The surface energy, ionisation energy and band gap of 21 films with (110) faces were computed with r2SCAN. GPAW 26.7.0 was used for all runs, and the table shows the results.

| crystal | crystal structure | film | surface energy (J/m²) | ionisation energy (eV) | band gap (eV) |
|---|---|---|---|---|---|
| GaInS3(110) | C2/m | 11.0 Å | 0.7 | 5.75 | 0.5 |
| GaCuTe2(110) | I-42d | 6.4 Å | 0.4 | 5.13 | 0.6 |
| ZnSnAs2(110) | I-42d | 10.3 Å | 0.7 | 5.10 | 0.6 |
| GaAs(110) | zinc blende | 10.0 Å | 0.7 | 5.21 | 1.1 |
| SrCaPCl(110) | P4/mmm | 9.1 Å | 0.3 | 3.51 | 1.2 |
| ZnCu2GeSe2S2(110) | Pmn2_1 | 10.0 Å | 0.3 | 5.03 | 1.3 |
| HfSi2C3(110) | Cmc2_1 | 5.0 Å | 2.3 | 3.72 | 1.3 |
| HgCdTe2(110) | Pmc2_1 | 8.0 Å | 0.2 | 5.35 | 1.4 |
| SnO2(110) | rutile | 6.8 Å | 1.2 | 8.09 | 1.7 |
| CdSe(110) | zinc blende | 6.5 Å | 0.4 | 5.87 | 1.8 |
| ZnTe(110) | zinc blende | 8.7 Å | 0.3 | 5.46 | 2.3 |
| SrS(110) | rock salt | 12.7 Å | 0.9 | 4.28 | 2.6 |
| BeS(110) | zinc blende | 5.2 Å | 0.8 | 6.76 | 2.8 |
| ZnS(110) | zinc blende | 5.7 Å | 0.6 | 6.23 | 2.8 |
| AgGaS2(110) | I-42d | 4.1 Å | 0.4 | 6.53 | 2.9 |
| NaNO2(110) | Imm2 | 6.1 Å | 0.2 | 6.06 | 3.1 |
| SiGeO4(110) | I4_1md | 6.5 Å | 1.2 | 8.89 | 3.7 |
| H4BrN(110) | P-43m | 14.0 Å | 0.2 | 5.84 | 4.4 |
| LuPO4(110) | I4_1/amd | 7.2 Å | 1.1 | 7.77 | 5.2 |
| RbNaF2(110) | P4/mmm | 10.6 Å | 0.0 | 5.81 | 5.3 |
| LiCl(110) | rock salt | 9.0 Å | 0.4 | 6.93 | 5.7 |

The band gap ranges from 0.5 eV for GaInS3(110) to 5.7 eV for LiCl(110). Crystals with a higher ionisation energy mostly have a larger band gap as well. Compare SnO2(110) with RbNaF2(110). The ionisation energy is 8.09 eV for SnO2(110) and 5.81 eV for RbNaF2(110). The band gap is 1.7 eV for SnO2(110) and 5.3 eV for RbNaF2(110), so it is smaller for the crystal with the higher ionisation energy. The mean band gap is 1.3 eV for the 4 crystals that contain gallium, and 2.8 eV for the others. The ionisation energy of CdSe(110) is 5.87 eV, close to the 5.81 eV of RbNaF2(110). The band gap, however, is 1.8 eV for CdSe(110) and 5.3 eV for RbNaF2(110).